## Computed longitudinal speed of sound, maximum zone-centre phonon frequency without LO shift, density and Debye temperature for a set of crystals of space group Cm

For each of 11 crystals of space group Cm, the longitudinal speed of sound, maximum zone-centre phonon frequency without LO shift, density and Debye temperature were calculated using PET-OMat-S+D3(BJ) as implemented in UPET 0.3.1, and the results are collected in the following table.

| crystal | longitudinal speed of sound (km/s) | max. phonon at Γ, no LO shift (cm⁻¹) | density (g/cm³) | elastic Debye temperature (K) |
|---|---|---|---|---|
| Al4B3P7 | 8.8 | 717.01 | 2.638 | 671 |
| MgMnSe2 | 4.2 | 316.10 | 3.905 | 212 |
| Y2VAlO7 | 6.6 | 936.29 | 3.920 | 441 |
| Ga5InP6 | 5.7 | 382.71 | 4.271 | 387 |
| AlGa5As2P4 | 5.7 | 425.07 | 4.272 | 394 |
| Al4GaSb4As | 4.7 | 345.46 | 4.437 | 288 |
| Ga3SbAsP | 4.7 | 346.76 | 5.086 | 311 |
| In5As4P | 4.1 | 304.59 | 5.374 | 242 |
| Zn4Te3S | 3.9 | 271.73 | 5.418 | 232 |
| GaIn2SbAs2 | 3.9 | 242.99 | 5.532 | 234 |
| Ga2In2Sb3As | 3.8 | 228.99 | 5.564 | 222 |

The values of longitudinal speed of sound span the interval between 3.8 km/s, for Ga2In2Sb3As, and 8.8 km/s, for Al4B3P7. There is a broad tendency for the longitudinal speed of sound to increase with the maximum zone-centre phonon frequency without LO shift: entries with a higher maximum zone-centre phonon frequency without LO shift mostly show a higher longitudinal speed of sound. A comparison of Y2VAlO7 and Al4B3P7 runs against this tendency. Y2VAlO7 has the higher maximum zone-centre phonon frequency without LO shift of the two (936.29 cm⁻¹ against 717.01 cm⁻¹), while its longitudinal speed of sound (6.6 km/s) is lower than that of Al4B3P7 (8.8 km/s). Averaged over the 4 crystals that contain aluminium, the longitudinal speed of sound is 6.5 km/s. For the other crystals the average is 4.3 km/s.